The table below lists the density and volume per atom of 16 crystals of space group Cmc2_1, calculated with PET-OMat-S in UPET 0.3.1.

| crystal | density (g/cm³) | volume per atom (Å³) |
|---|---|---|
| Co3Ir | 12.85 | 11.9 |
| TaNbN2 | 11.36 | 11.0 |
| WP2 | 9.13 | 14.9 |
| CdPb2As2 | 7.87 | 28.6 |
| MoCS | 6.54 | 11.8 |
| Li2La2Si2Pb | 5.64 | 23.4 |
| Ba2YInSe5 | 5.18 | 31.1 |
| Cd3SeS2 | 4.86 | 27.4 |
| Li2La2Si2Sn | 4.84 | 22.9 |
| NiS | 4.76 | 15.8 |
| ZrTi3Si4 | 4.58 | 15.7 |
| Ga3AsP2 | 4.39 | 21.8 |
| Sc2GaN3 | 4.30 | 13.0 |
| Ca3Mn2O7 | 4.08 | 11.6 |
| Al2InP3 | 3.22 | 22.5 |
| Li2FeO3 | 2.92 | 11.1 |

The density ranges from 2.92 g/cm³ for Li2FeO3 to 12.85 g/cm³ for Co3Ir. The density and the volume per atom show no clear relation in this table. The densities here are computed as the mean atomic mass in u divided by the volume per atom in Å³, times 1.6605 to convert to g/cm³.

Whether every one of these crystals can be synthesised is not something these calculations reveal, and some are known only as hypothetical structures.